Table: density and volume per atom for crystals of three elements

Below are 20 crystals of three elements with their density and volume per atom. The values were calculated with MACE-MPA-0, using MACE. The mean atomic masses are taken from the formulas and were not calculated.

| crystal | structure | mean atomic mass (u) | density (g/cm³) | volume per atom (Å³) |
|---|---|---|---|---|
| Mg2NbO4 | Imma | 29 | 4.169 | 11.693 |
| Ga3PO7 | R3m | 32 | 4.641 | 11.453 |
| Li2BrCl | P4/mmm | 32 | 2.796 | 19.191 |
| MgSnO2 | P4/mmm | 44 | 5.218 | 13.922 |
| RbTe2O6 | Fd-3m | 49 | 4.955 | 16.259 |
| VMnFe4 | P-6m2 | 55 | 7.617 | 11.964 |
| LaYO3 | Pnma | 55 | 5.904 | 15.516 |
| K4HgP2 | R-3m | 60 | 2.820 | 35.243 |
| Zn2SeS | Pmmn | 60 | 5.609 | 17.896 |
| GaInP2 | Pca2_1 | 62 | 4.326 | 23.654 |
| K2PbO2 | Immm | 63 | 4.499 | 23.431 |
| BaZrN2 | R-3m | 64 | 6.602 | 16.132 |
| HfTiSi2 | Pmmn | 71 | 7.250 | 16.177 |
| Li2TmIn | Heusler | 74 | 6.268 | 19.712 |
| In2AsP | P-4m2 | 84 | 4.960 | 28.085 |
| Ge3Sn4C | Amm2 | 88 | 5.678 | 25.765 |
| Cd7Se5S2 | R3m | 89 | 5.080 | 29.086 |
| Hf2TeS3 | Ima2 | 97 | 6.334 | 25.375 |
| KLuTe2 | R-3m | 117 | 5.576 | 34.940 |
| AuRhSn2 | P-3m1 | 134 | 10.487 | 21.268 |

As a tendency, a higher mean atomic mass goes with a larger volume per atom. Not every pair follows the tendency. AuRhSn2 has a higher mean atomic mass than K4HgP2 (134 u against 60 u), yet its volume per atom of 21.268 Å³ is smaller than the 35.243 Å³ of K4HgP2. The volume per atom ranges from 11.453 Å³ for Ga3PO7 to 35.243 Å³ for K4HgP2.